This table holds calculated minimum direct gaps for 9 crystals of space group C222. The calculations used LAK and were run in VASP 6.6.1. All structures had first been relaxed using PBE. The mean atomic mass needs no calculation. It is fixed by the formula.

| crystal | mean atomic mass (u) | minimum direct gap (eV) |
|---|---|---|
| ZrHfTi2O8 | 41 | 2.75 |
| HfTiGe2O8 | 42 | 3.47 |
| AlIn4BAs6 | 79 | 0.66 |
| Sn2Se6C | 80 | 0.16 |
| Ti2GeO6 | 29 | 4.26 |
| AlGaIn4As6 | 84 | 0.72 |
| Zr2GeO6 | 39 | 4.71 |
| Zr2HfTiS8 | 55 | 0.55 |
| WMo2Si6 | 60 | 0.80 |

The minimum direct gap ranges from 0.16 eV for Sn2Se6C to 4.71 eV for Zr2GeO6. In most cases, the crystal with the larger minimum direct gap has the lower mean atomic mass. The tendency does not hold for AlGaIn4As6 and Zr2HfTiS8. Here AlGaIn4As6 has the larger minimum direct gap, 0.72 eV against 0.55 eV, but a higher mean atomic mass, 84 u against 55 u. Whether every crystal here can be made is not shown by these calculations. Some are known only on paper.